The following values of mean nearest-neighbour distance and lattice parameter b were obtained by calculation for 7 crystals of space group Pm that contain germanium. All calculations used rev-vdW-DF2 as implemented in VASP.

| crystal | mean nearest-neighbour distance (Å) | b (Å) |
|---|---|---|
| Si3Ge | 2.370 | 3.91 |
| Ge3SnTe2Se2 | 2.710 | 4.13 |
| GeSeS | 2.483 | 3.52 |
| Ge2Bi3SbTe8 | 3.022 | 4.34 |
| ScGeSbTeSe3 | 2.728 | 3.98 |
| Ge7SnTeSe5S2 | 2.558 | 3.92 |
| Nb3Ru3Si2GeSn | 2.480 | 3.75 |

A larger mean nearest-neighbour distance mostly goes together with a larger lattice parameter b in this table. An exception is found in GeSeS and Si3Ge: the mean nearest-neighbour distance of GeSeS is larger (2.483 Å against 2.370 Å), but its lattice parameter b of 3.52 Å is smaller than the 3.91 Å of Si3Ge. The lattice parameter b ranges from 3.52 Å for GeSeS to 4.34 Å for Ge2Bi3SbTe8.

The calculations do not establish that every one of these crystals can be produced. Some of them exist only on paper.